The table holds calculated density and mean nearest-neighbour distance. It covers 13 crystals that contain arsenic. The method is SevenNet-0, and the program is SevenNet. The mean atomic mass is not a result of the calculations. It follows from the formula.

| crystal | density (g/cm³) | mean atomic mass (u) | mean nearest-neighbour distance (Å) |
|---|---|---|---|
| Ca2Cd2SbAsI2 (Fmm2) | 3.80 | 94.43 | 2.79 |
| ScTaGa2As2 (F222) | 8.31 | 85.87 | 2.72 |
| GaInSbAs (Pm) | 5.30 | 95.31 | 2.62 |
| MgZnSn2As4 (I-42m) | 4.74 | 78.35 | 2.56 |
| AlInAs2 (P3m1) | 4.57 | 72.91 | 2.54 |
| Ga3InSbAs3 (Amm2) | 5.21 | 83.81 | 2.54 |
| Al3Ga3Sb2As4 (Cm) | 4.51 | 69.44 | 2.51 |
| Al2InAs3 (Imm2) | 4.29 | 65.59 | 2.51 |
| Al4SbAs3 (R3m) | 3.77 | 56.81 | 2.49 |
| Al3Ga2As5 (Imm2) | 4.18 | 59.50 | 2.48 |
| Ga4SbAsP2 (Amm2) | 4.79 | 67.19 | 2.43 |
| In2AsN (R3m) | 5.96 | 79.64 | 2.32 |
| LiAsO3 (R-3c) | 3.68 | 25.97 | 1.78 |

The density ranges from 3.68 g/cm³ for LiAsO3 to 8.31 g/cm³ for ScTaGa2As2. A higher density tends to go with a higher mean atomic mass. Compare Ga4SbAsP2 with Ca2Cd2SbAsI2. The density of Ga4SbAsP2, 4.79 g/cm³, is higher than the 3.80 g/cm³ of Ca2Cd2SbAsI2. The mean atomic mass of Ga4SbAsP2, 67.19 u, is lower than the 94.43 u of Ca2Cd2SbAsI2. This goes against the tendency. The larger volume per atom of Ca2Cd2SbAsI2 accounts for its lower density. That volume is 41.239 Å³. The value for Ga4SbAsP2 is 23.294 Å³. This more than offsets the heavier atoms of Ca2Cd2SbAsI2. Compare Ca2Cd2SbAsI2 with Al4SbAs3. Their densities nearly match, at 3.80 g/cm³ and 3.77 g/cm³. Their mean atomic masses do not, at 94.43 u and 56.81 u.

Whether all of these crystals can be made is not shown by these calculations. Some have never been made.